**Maximum zone-centre phonon frequency without LO shift and mean nearest-neighbour distance, computed for crystals of space group Imm2**

The table lists maximum zone-centre phonon frequency without LO shift and mean nearest-neighbour distance for 17 crystals of space group Imm2. All values were calculated at the PET-OMat-S level with UPET.

| crystal | max. phonon at Γ, no LO shift (cm⁻¹) | mean nearest-neighbour distance (Å) |
|---|---|---|
| MnCoRu2 | 269.45 | 2.4801 |
| AlIn4P5 | 402.91 | 2.4965 |
| Ga2Se2S | 366.32 | 2.3293 |
| V4Mn4N | 757.13 | 2.0478 |
| GaIn2P3 | 347.96 | 2.4511 |
| Hg7SeS6 | 255.53 | 2.6019 |
| Cd5TeSe3S | 240.04 | 2.6800 |
| La2Al2InSb | 334.82 | 2.8863 |
| Mn2HgS3 | 287.07 | 2.4522 |
| GeSn2C7 | 1084.18 | 1.7757 |
| Hf2SiSnO8 | 809.27 | 1.9245 |
| Nb2GeS | 340.51 | 2.5597 |
| NbCd2C2 | 659.45 | 2.2061 |
| Sc2GeTe3Se | 225.68 | 2.7835 |
| ZnHgSnTe3 | 156.05 | 2.8361 |
| AlGaInP3 | 418.75 | 2.4216 |
| AlGa4Sb5 | 307.74 | 2.6911 |

Maximum zone-centre phonon frequency without LO shift ranges from 156.05 cm⁻¹ for ZnHgSnTe3 to 1084.18 cm⁻¹ for GeSn2C7. Crystals with a larger mean nearest-neighbour distance tend to have a lower maximum zone-centre phonon frequency without LO shift. The tendency does not hold for La2Al2InSb compared with Hg7SeS6. Although La2Al2InSb has the larger mean nearest-neighbour distance (2.8863 Å, against 2.6019 Å for Hg7SeS6), its maximum zone-centre phonon frequency without LO shift of 334.82 cm⁻¹ is higher than the 255.53 cm⁻¹ of Hg7SeS6. A further exception is Nb2GeS, which has the larger mean nearest-neighbour distance (2.5597 Å against 2.4522 Å for Mn2HgS3), yet its maximum zone-centre phonon frequency without LO shift is higher than that of Mn2HgS3 (340.51 cm⁻¹ against 287.07 cm⁻¹). Crystals that contain tin (3 entries) have a mean maximum zone-centre phonon frequency without LO shift of 683.17 cm⁻¹, the others one of 372.38 cm⁻¹.

Not all of these crystals are necessarily makeable. The calculations do not address this, and some crystals exist only on paper.